## A comparison of outward shift of the neighbours, maximum shift of a host atom and defect formation energy across point defects in crystals that contain antimony

This section turns to 12 point defects in crystals that contain antimony, whose outward shift of the neighbours, maximum shift of a host atom and defect formation energy were computed with MACE-MPA-0+D3(BJ) as implemented in MACE and are listed in the table that follows.

| crystal | crystal structure | defect | mean outward shift of neighbours (Å) | max. shift of a host atom (Å) | defect formation energy (eV) |
|---|---|---|---|---|---|
| Al3In2SbAs4 | R3m | In vacancy (next to 3 As and 1 Sb), cell of 29 atoms | -0.4 | 0.429 | 2.04 |
| InSbTeSe2 | R3m | Se-on-Sb antisite, cell of 35 atoms | 0.0 | 0.336 | 1.13 |
| Al5InSb6 | C222 | Al vacancy (site 2 of 3), cell of 23 atoms | -0.3 | 0.332 | 1.50 |
| Sb2Se3 | Pnma | Se vacancy (2-fold site), cell of 39 atoms | 0.1 | 0.203 | 0.76 |
| Sb4Te5Se | Pm | Se-on-Sb antisite (site 2 of 4), cell of 30 atoms | 0.0 | 0.198 | 0.79 |
| Bi2Sb2Te3Se3 | R3m | Sb vacancy (site 2 of 2), cell of 29 atoms | 0.0 | 0.194 | 1.44 |
| BiSb3Te6 | R3m | Sb vacancy (site 1 of 3), cell of 29 atoms | -0.1 | 0.159 | 1.13 |
| BiSbTe2Se | – | Bi-on-Se antisite, sheet, cell of 20 atoms | 0.1 | 0.154 | 1.51 |
| Al4SbAs3 | P-43m | Al-on-As antisite, cell of 32 atoms | 0.1 | 0.140 | 2.52 |
| NaCdSb | Pnma | Na vacancy, cell of 23 atoms | 0.0 | 0.125 | 1.40 |
| Al4In4Sb5As3 | R3m | As-on-Al antisite (next to 4 Sb), cell of 48 atoms | 0.1 | 0.107 | 1.08 |
| In2SbAs | P3m1 | In-on-Sb antisite, +1% biaxial strain in the (0001) plane, cell of 36 atoms | 0.0 | 0.031 | 1.03 |

The outward shift of the neighbours offers little guidance as to the defect formation energy here, since the two show no clear connection across the table. Of all the crystals listed, the Al-on-As antisite in Al4SbAs3 shows the highest defect formation energy (2.52 eV), while the lowest defect formation energy belongs to the Se vacancy in Sb2Se3 (0.76 eV). The defects considered here are neutral, and their energies refer to atoms exchanged with the pure elements.